For 7 crystals of two elements we computed the density and volume per atom with PBEsol in the unnamed code, and the results are collected in the table.

\begin{tabular}{lrrr}
\hline
crystal & structure & density (g/cm³) & volume per atom (Å³) \\
\hline
Si7Ge & P-42m & 2.75 & 20.3 \\
Ti3Si & Fm-3m & 4.76 & 15.0 \\
Zr3Si2 & P4/mbm & 6.02 & 18.2 \\
InAs & rock salt & 6.99 & 22.6 \\
PbO & Pbcm & 9.56 & 19.4 \\
Sn2Pt & Fm-3m & 10.68 & 22.4 \\
HfN & CsCl type & 14.71 & 10.9 \\
\hline
\end{tabular}

In this table the volume per atom and the density show no clear relation to each other. Density is the mean atomic mass per atom divided by the volume per atom. Taking the mass in u and the volume in Å³, the factor 1.6605 gives the value in g/cm³. The density spans the range from 2.75 g/cm³ for Si7Ge to 14.71 g/cm³ for HfN.